The table below lists the maximum shift of a host atom and gap between filled and empty levels of 18 point defects in crystals that contain sulfur, calculated at the PBE+D3(BJ) level with VASP 6.6.1.

```
crystal	crystal structure	defect	max. shift of a host atom (Å)	gap between filled and empty levels (eV)
WMoTe2S2	P-6m2	Te-on-Mo antisite, cell of 24 atoms	0.429	0.00
W2Se3S	C2/m	S vacancy, cell of 23 atoms	0.106	0.56
WMo3Te2Se3S3	Pm	Te vacancy (next to 1 Mo and 2 W), cell of 23 atoms	0.116	0.46
SbSBr	Pnma	Sb vacancy, cell of 23 atoms	2.224	0.18
WMo3S8	P-6m2	W vacancy, cell of 47 atoms	0.077	0.00
WMo3Se4S4	P3m1	Mo vacancy (next to 6 Se), cell of 35 atoms	0.116	0.00
W2SeS3	Pmn2_1	S vacancy (site 2 of 3), cell of 23 atoms	0.064	0.29
Ga3InSeS3	P3m1	Cu interstitial, cell of 33 atoms	0.256	0.00
HfSnSeS3	P3m1	S vacancy (site 1 of 3), cell of 23 atoms	0.673	0.54
WMoS4	R3m	S vacancy (site 3 of 4), cell of 23 atoms	0.050	0.42
MoTeS	P3m1	Mo vacancy (site 2 of 4), cell of 35 atoms	0.284	0.00
WSeS	Cm	W vacancy (next to 1 S and 5 Se), cell of 23 atoms	0.493	0.00
ZrSnSe2S2	Pm	O interstitial, cell of 25 atoms	1.324	0.30
W3MoSe6S2	P3m1	O interstitial, cell of 37 atoms	1.564	0.61
ZrSn3S8	C2/m	S vacancy (site 1 of 4), cell of 23 atoms	0.629	0.00
GaIn3Se2S2	P3m1	Se vacancy (site 2 of 2), cell of 31 atoms	0.272	0.53
In2SeS	R3m	In vacancy (next to 1 In and 3 Se), cell of 27 atoms	1.233	0.00
WTeS	P-6m2	W vacancy (next to 6 Te), −1.2% biaxial strain in the (0001) plane, cell of 23 atoms	0.096	0.00
```

The maximum shift of a host atom ranges from 0.050 Å for the S vacancy in WMoS4 to 2.224 Å for the Sb vacancy in SbSBr. No clear trend links gap between filled and empty levels with maximum shift of a host atom across these crystals. The 10 crystals that contain tungsten have a mean maximum shift of a host atom of 0.311 Å, against 0.862 Å for the remainder.